Ionisation energy and minimum direct gap of films that contain calcium

For 12 films that contain calcium we now have ionisation energy and minimum direct gap, calculated at the PBEsol level in Quantum ESPRESSO. They are all in the table.

```
crystal                crystal structure                    film  ionisation energy (eV)  minimum direct gap (eV)
CaICl(111)                             –   8 Å, I at the surface                   7.107                    4.409
Ca3Mo3S4O8(001)                        –   8 Å, S at the surface                   6.513                    1.658
Ca2HF3(010)                            –   7 Å, H at the surface                   5.715                    4.638
K3Ca3Se2C3O7F3(11-20)                  –  8 Å, Se at the surface                   5.080                    2.856
CaMgO4(001)                       P2_1/c                   5.2 Å                   4.689                    3.238
BaCa2S3(11-20)                     P-3m1                   8.3 Å                   4.276                    2.297
CaTe(110)                      rock salt                  11.1 Å                   4.189                    1.187
BaCaS2(11-20)                       R-3m                   8.5 Å                   4.162                    2.221
Ca2SbCl(11-20)                      P3m1                  11.4 Å                   3.992                    1.253
CaLiP(10-10)                       P-62m                   6.0 Å                   3.084                    0.743
Ca2BrN(11-20)                       R-3m                   5.5 Å                   2.945                    0.722
Ca3BN3(110)                       P4/mmm                  12.5 Å                   2.746                    0.707
```

In most cases the crystal with the larger minimum direct gap also has the higher ionisation energy. Compare CaMgO4(001) with Ca3Mo3S4O8(001): minimum direct gap is 3.238 eV and 1.658 eV, ionisation energy is 4.689 eV and 6.513 eV. So CaMgO4(001) has the larger minimum direct gap but the lower ionisation energy.